## Crystals of space group Pmm2 that contain nickel: maximum atomic spin moment and formation energy

The table below lists the maximum atomic spin moment and formation energy of 8 crystals of space group Pmm2 that contain nickel, calculated with PBE in VASP 6.6.1. The mean atomic mass in the table is not a result of the calculations but follows directly from the formula.

```
crystal      mean atomic mass (u)  max. spin moment of an atom (μB)  formation energy (eV/atom)
TaNb2Co8Ni                   74.7                               0.6                      -0.209
Co2Ni2Cu3Pd                  66.5                               1.8                       0.049
CoNiPt2                     126.9                               1.9                      -0.056
FeCoNi                       57.8                               2.5                       0.025
Fe2CoNi                      57.3                               2.6                       0.033
Fe3CoNi4Pt4                 103.5                               3.1                      -0.150
MnFe2Ni7Pt2                  80.6                               3.5                      -0.158
Mn3NiPdPt                    87.5                               3.9                      -0.180
```

Within this set of crystals, the formation energy and the maximum atomic spin moment vary without any clear connection between them. The maximum atomic spin moment is largest for Mn3NiPdPt, where it reaches 3.9 μB, and smallest for TaNb2Co8Ni, where it comes to 0.6 μB. Averaging over the 4 crystals that contain platinum, we obtain a maximum atomic spin moment of 3.1 μB, whereas the rest of the table gives 1.9 μB.